For each of 12 crystals of space group Pmm2 the table gives mean nearest-neighbour distance and minimum optical phonon frequency from PBE calculations run in CP2K.

| crystal | mean nearest-neighbour distance (Å) | min. optical phonon at Γ (cm⁻¹) |
|---|---|---|
| RbYTeO | 2.5734 | 50.75 |
| GaInSbAs | 2.6349 | -46.43 |
| AlGaPN | 2.0863 | 121.93 |
| YCuSO | 2.1977 | 71.05 |
| TiVGe2 | 2.6698 | 81.42 |
| Zr2TeN | 2.5415 | 97.86 |
| SiGe | 2.4182 | 77.70 |
| AlBSbN | 1.9052 | 117.88 |
| ZrSbS2 | 2.7195 | -57.01 |
| Ge7Sn | 2.5236 | 56.15 |
| SiGe7 | 2.4652 | 73.32 |
| CdGeCS | 2.1501 | 94.93 |

The mean nearest-neighbour distance is largest for ZrSbS2 (2.7195 Å) and smallest for AlBSbN (1.9052 Å). A higher minimum optical phonon frequency generally goes with a smaller mean nearest-neighbour distance here, though not in every case. Not every pair fits. Although the minimum optical phonon frequency of TiVGe2 is higher than that of Ge7Sn (81.42 cm⁻¹, 56.15 cm⁻¹), its mean nearest-neighbour distance, 2.6698 Å, is larger than the 2.5236 Å of Ge7Sn. Compared with YCuSO, Zr2TeN too combines a higher minimum optical phonon frequency (97.86 cm⁻¹ against 71.05 cm⁻¹) with a larger mean nearest-neighbour distance (2.5415 Å against 2.1977 Å). A negative frequency in this table stands for an imaginary frequency, so the structure is not stable in this form. These results say nothing about whether every crystal listed can be made. Some have only been proposed on paper.